This table collects 10 films with (100) faces together with their mean nearest-neighbour distance, minimum direct gap and surface energy. The values come from calculations with LDA, run in GPAW 26.7.0.

| crystal | crystal structure | film | mean nearest-neighbour distance (Å) | minimum direct gap (eV) | surface energy (J/m²) |
|---|---|---|---|---|---|
| HfSnO4(100) | Cmmm | 13.4 Å | 2.00 | 1.714 | 1.23 |
| GaTlSe2(100) | I4/mcm | 3.9 Å | 2.61 | 0.904 | 0.33 |
| HfTiO4(100) | I-4m2 | 3.9 Å | 1.88 | 4.038 | 0.90 |
| Li2LuCl5(100) | I4/m | 8.1 Å | 2.33 | 3.478 | 0.50 |
| BaCuTeF(100) | P4/nmm | 4.3 Å | 2.52 | 0.816 | 0.52 |
| Li2Bi2Se3S(100) | Imm2 | 14.0 Å | 2.68 | 0.711 | 0.38 |
| KAuCl4(100) | I4/mcm | 10.6 Å | 2.42 | 1.427 | 0.17 |
| CsPbBr3(100) | I4/mcm | 15.9 Å | 2.99 | 1.942 | 0.18 |
| ZrO2(100) | P4_2/nmc | 5.3 Å | 2.04 | 2.578 | 2.00 |
| GeO2(100) | rutile | 8.8 Å | 1.85 | 2.294 | 1.41 |

The mean nearest-neighbour distance runs from 1.85 Å for GeO2(100) up to 2.99 Å for CsPbBr3(100). Crystals with a higher surface energy mostly have a smaller mean nearest-neighbour distance. Here is one case that does not fit: the surface energy is 0.38 J/m² for Li2Bi2Se3S(100) and 0.17 J/m² for KAuCl4(100), while the mean nearest-neighbour distance is 2.68 Å for Li2Bi2Se3S(100) and 2.42 Å for KAuCl4(100), so Li2Bi2Se3S(100) has the larger mean nearest-neighbour distance of the two. Likewise, ZrO2(100) has a higher surface energy than HfTiO4(100) (2.00 J/m² and 0.90 J/m²), and still its mean nearest-neighbour distance (2.04 Å) is larger than that of HfTiO4(100) (1.88 Å).